# Calculated change in volume per atom, density of states near the Fermi level and distance to the site's neighbours of point defects in crystals that contain lanthanum

I used VASP 6.6.1 with r2SCAN to calculate the change in volume per atom, density of states near the Fermi level and distance to the site's neighbours of 8 point defects in crystals that contain lanthanum. The table collects the results.

| crystal | crystal structure | defect | change in volume (%) | DOS within 0.4 eV of the Fermi level (states/eV per atom) | mean distance to neighbours (Å) |
|---|---|---|---|---|---|
| La4Bi3 | I-43d | 8.33% Mg | 0.22 | 0.987 | 3.47 |
| LaZn | CsCl type | Cu-doped, cell of 32 atoms | -0.51 | 0.919 | 3.21 |
| CaLaCd2 | Heusler | 25% Sc | -2.43 | 0.712 | 3.20 |
| LaB6 | Pm-3m | Sr-doped, cell of 56 atoms | 0.26 | 0.126 | 3.06 |
| La3AlO | Pm-3m | S-doped, cell of 40 atoms | 3.55 | 0.664 | 2.70 |
| LaCu5 | P6/mmm | 10% Au | 3.37 | 0.566 | 2.65 |
| LaIrSi3 | I4mm | 3.7% Al | 0.39 | 0.299 | 2.63 |
| LaRu4P12 | Im-3 | Ni-doped, cell of 34 atoms | -0.60 | 0.133 | 2.34 |

I find that a higher density of states near the Fermi level usually goes with a larger distance to the site's neighbours here. I note LaCu5 with 10% Au and Sr-doped LaB6 as one departure from the rule. The density of states near the Fermi level of LaCu5 with 10% Au (0.566 states/eV per atom) is higher than that of Sr-doped LaB6 (0.126 states/eV per atom), and still its distance to the site's neighbours, 2.65 Å, is smaller than 3.06 Å. The distance to the site's neighbours ranges from 2.34 Å for Ni-doped LaRu4P12 to 3.47 Å for La4Bi3 with 8.33% Mg.